We have now completed r2SCAN calculations in VASP for 7 point defects in crystals that contain zinc, and the table below gives the resulting change in volume per atom, maximum gap near the Fermi level and distance to the site's neighbours for each of them.

| crystal | crystal structure | defect | change in volume (%) | max. gap near the Fermi level (eV) | mean distance to neighbours (Å) |
|---|---|---|---|---|---|
| MgZn4O5 | Cm | 20% N | −0.4 | 1.2 | 1.962 |
| MgZnO2 | R3m | Ni-doped, cell of 32 atoms | −0.2 | 1.2 | 1.966 |
| Zn3P2 | Ia-3 | S-doped, cell of 40 atoms | 0.6 | 0.7 | 2.566 |
| MgZn4S5 | R3m | 20% P | 0.6 | 1.4 | 2.482 |
| MgZn2O3 | P3m1 | 16.7% N | 1.6 | 0.3 | 2.023 |
| Mg2ZnO3 | P-6m2 | Au-doped, cell of 48 atoms | 1.6 | 0.8 | 2.284 |
| ZnS | P6_3mc | 6.25% Sb | 3.2 | 1.2 | 2.694 |

The largest change in volume per atom in the table belongs to ZnS with 6.25% Sb (3.2 %), and the smallest to MgZn4O5 with 20% N (−0.4 %). On the whole, crystals with a larger distance to the site's neighbours also tend to have a larger change in volume per atom, although the trend is not without exceptions. This tendency does not hold everywhere. S-doped Zn3P2 has a larger distance to the site's neighbours than MgZn2O3 with 16.7% N (2.566 Å against 2.023 Å), yet its change in volume per atom of 0.6 % is smaller than the 1.6 % of MgZn2O3 with 16.7% N.